Elastic constant C11 and minimum direct gap of crystals that contain zirconium

We calculated the elastic constant C11 and minimum direct gap of 14 crystals that contain zirconium with LDA. The runs were done in VASP. The table shows the results.

```
crystal         structure  C11 (GPa)  minimum direct gap (eV)
MgZrTlIr            F-43m        160                      1.1
MgZrInIr            F-43m        179                      1.3
ZrTiSn2S2O4          I4mm        214                      1.2
Ca2ZrTiS2O4          I4mm        229                      2.2
ZrPtGe       half-Heusler        233                      1.9
ZrPtSi       half-Heusler        249                      1.9
Ca2ZrPbO6          P4/mmm        254                      2.6
CaZrO3               P3m1        266                      3.6
Ca2ZrSnO6          P4/mmm        293                      3.8
Ba2ZrSnO6           Fm-3m        323                      4.4
BaSrZr2O6           Fm-3m        359                      3.2
SrZr2PbO6           Fm-3m        362                      3.1
Ba3ZrHf2O9         P4/mmm        371                      3.5
ZrHfSiGeO8          I-4m2        422                      5.0
```

Crystals with a higher elastic constant C11 mostly have a larger minimum direct gap. Compare SrZr2PbO6 and CaZrO3. SrZr2PbO6 has a higher elastic constant C11, 362 GPa against 266 GPa. Yet its minimum direct gap is smaller, 3.1 eV against 3.6 eV. The elastic constant C11 ranges from 160 GPa for MgZrTlIr to 422 GPa for ZrHfSiGeO8.